## Results for crystals that contain germanium: formation energy, density and volume per atom

Here you will find 11 crystals that contain germanium together with their formation energy, density and volume per atom. Every value comes from an r2SCAN calculation run in VASP 6.6.1.

| crystal | structure | formation energy (eV/atom) | density (g/cm³) | volume per atom (Å³) |
|---|---|---|---|---|
| Ge3P4 | P6_3/m | 0.2597 | 3.44 | 23.564 |
| Mg2Ge2SeC2S | Fmm2 | -0.0970 | 3.93 | 17.370 |
| RuMo3Ge4 | R3 | -0.1023 | 9.34 | 15.098 |
| GeBi2S4 | I-4m2 | -0.2363 | 5.97 | 24.591 |
| TiVSiGe | Pmmm | -0.3514 | 5.77 | 14.364 |
| ZrTi3Si4Ge4 | C2 | -0.4401 | 5.67 | 15.562 |
| Ca2LaGeP | P4mm | -0.6172 | 3.23 | 33.180 |
| SrPd2GeAs | I4mm | -0.8129 | 7.50 | 19.832 |
| ZnGeO3 | Amm2 | -1.7129 | 4.33 | 14.271 |
| K2GePbO4 | C2 | -1.7272 | 4.98 | 17.606 |
| Si3GeO8 | P321 | -2.7116 | 2.44 | 16.148 |

If you sort by volume per atom, Ca2LaGeP comes out on top with 33.180 Å³, while ZnGeO3 sits at the bottom with 14.271 Å³. For these crystals, density and volume per atom vary largely independently of each other. To get the density, divide the mean atomic mass (in u) by the volume per atom (in Å³) and multiply by 1.6605 to convert to g/cm³.